### Crystals that contain titanium: minimum direct gaps

For 10 crystals that contain titanium, the minimum direct gaps were calculated at the WC level using GPAW 26.7.0. The results are collected in the following table. These calculations start from structures relaxed with PBEsol. The mean atomic mass follows from the formula alone and is not computed.

```
crystal    structure  mean atomic mass (u)  minimum direct gap (eV)
Hf3TiS8        I-42m                  70.0                     0.63
ZrTiSn2O6     P4/mmm                  47.3                     1.14
Mg2ZrTiO6     P4/mmm                  28.4                     1.22
PbTiO3           R3m                  60.6                     2.15
PbTiO3          Amm2                  60.6                     2.19
BaSrTi2O6       Amm2                  41.7                     2.32
MgTiBi2O6        R-3                  58.6                     2.47
Ca2ZrTiO6     P4/mmm                  31.5                     2.51
Ba2TiSnO6       Amm2                  53.7                     2.66
Sr2HfTiO6       I4/m                  49.8                     2.77
```

The minimum direct gap is largest for Sr2HfTiO6 and smallest for Hf3TiS8, at 2.77 eV and 0.63 eV respectively. The minimum direct gap and the mean atomic mass show no clear relation in this table. The minimum direct gap hardly separates MgTiBi2O6 (2.47 eV) from Ca2ZrTiO6 (2.51 eV). The mean atomic mass does: 58.6 u against 31.5 u.